## Films with (11-20) faces: density of states near the Fermi level and surface energy

I used the unnamed code with r2SCAN to calculate the density of states near the Fermi level and surface energy of 9 films with (11-20) faces, and the table lists the results.

| crystal | crystal structure | film | DOS within 0.2 eV of the Fermi level (states/eV per atom) | surface energy (J/m²) |
|---|---|---|---|---|
| ScTe(11-20) | NiAs type | 18.2 Å | 0.72 | 0.75 |
| BaPdAs(11-20) | P-6m2 | 8.6 Å | 0.70 | 0.85 |
| Ti2SeS(11-20) | P-6m2 | 8.2 Å | 0.84 | 1.11 |
| Sc3S2(11-20) | R-3m | 3.6 Å | 1.36 | 1.23 |
| ScInCu(11-20) | P6_3/mmc | 4.5 Å | 0.98 | 1.32 |
| MoP(11-20) | WC type | 9.6 Å | 0.83 | 2.60 |
| V6Mo(11-20) | R-3 | 5.6 Å | 1.47 | 3.16 |
| NbN(11-20) | WC type | 4.4 Å | 0.78 | 3.22 |
| TiB2(11-20) | P6/mmm | 6.0 Å | 0.40 | 4.13 |

Sorting the crystals by density of states near the Fermi level does not bring their surface energies into any recognizable pattern. At 1.47 states/eV per atom, the density of states near the Fermi level of V6Mo(11-20) is the highest in the set. The lowest density of states near the Fermi level belongs to TiB2(11-20), with 0.40 states/eV per atom. Ti2SeS(11-20) and MoP(11-20) are almost alike in density of states near the Fermi level, at 0.84 states/eV per atom and 0.83 states/eV per atom, while their surface energy differs clearly, being 1.11 J/m² for Ti2SeS(11-20) and 2.60 J/m² for MoP(11-20).